Calculations with PBEsol in VASP have now been completed for 10 crystals of space group P-43m, and the table presents the resulting elastic constant C11, mean nearest-neighbour distance and shear modulus.

| crystal | C11 (GPa) | mean nearest-neighbour distance (Å) | shear modulus (GPa) |
|---|---|---|---|
| Li3NbS4 | 31.6 | 2.3573 | 6.4 |
| Mg3CdTe4 | 47.2 | 2.7906 | 12.1 |
| Mn4Se3S | 47.5 | 2.4362 | 13.3 |
| Mg4TeSe3 | 55.3 | 2.6080 | 14.1 |
| Cd4TeSe3 | 60.5 | 2.6674 | 14.7 |
| Be3CdTe4 | 82.1 | 2.5046 | 28.1 |
| Y3GaN4 | 148.1 | 2.1112 | 31.4 |
| Si3Ge5 | 133.0 | 2.4078 | 55.5 |
| Mg4SnN4 | 226.7 | 2.0852 | 79.1 |
| SnC7 | 526.9 | 1.7044 | 206.0 |

At the upper end of the range, SnC7 reaches an elastic constant C11 of 526.9 GPa. At the lower end stands Li3NbS4, with 31.6 GPa. On the whole, shear modulus and elastic constant C11 move in the same direction across the table, although individual crystals depart from this. One departure from the trend concerns Si3Ge5 and Y3GaN4. With a shear modulus of 55.5 GPa, Si3Ge5 lies above Y3GaN4 at 31.4 GPa, but its elastic constant C11, 133.0 GPa, is lower than that of Y3GaN4, 148.1 GPa.